### Effective electron mass and effective hole mass for a set of crystals of three elements

For 9 crystals of three elements, the effective electron mass and effective hole mass were calculated with PBE using PySCF. The results are given in the table. Unlike the other columns, the mean atomic mass was derived from the formula.

| crystal | structure | electron mass (mₑ) | hole mass (mₑ) | mean atomic mass (u) |
|---|---|---|---|---|
| Cs2HBr | P4/mmm | 0.400 | 1.304 | 87 |
| Cs2IBr | P4/mmm | 0.299 | 1.207 | 118 |
| RbErO2 | R-3m | 0.563 | 1.145 | 71 |
| Al3InN4 | Pm | 0.247 | 0.691 | 31 |
| GaAlN2 | P3m1 | 0.226 | 0.628 | 31 |
| ScInN2 | Pmmn | 0.263 | 0.579 | 47 |
| In2TeSe | Pmn2_1 | 0.191 | 0.538 | 109 |
| InAlN2 | P3m1 | 0.138 | 0.387 | 42 |
| CsPbBr3 | cubic perovskite | 0.233 | 0.189 | 116 |

Among the listed crystals, the effective electron mass is largest for RbErO2 (0.563 mₑ) and smallest for InAlN2 (0.138 mₑ). A larger effective electron mass is mostly accompanied by a larger effective hole mass in this table. CsPbBr3 and In2TeSe do not follow this trend. CsPbBr3 has the larger effective electron mass (0.233 mₑ against 0.191 mₑ), but its effective hole mass is smaller (0.189 mₑ against 0.538 mₑ). For the 4 crystals that contain indium, the mean effective electron mass is 0.210 mₑ. For the remaining crystals it is 0.344 mₑ.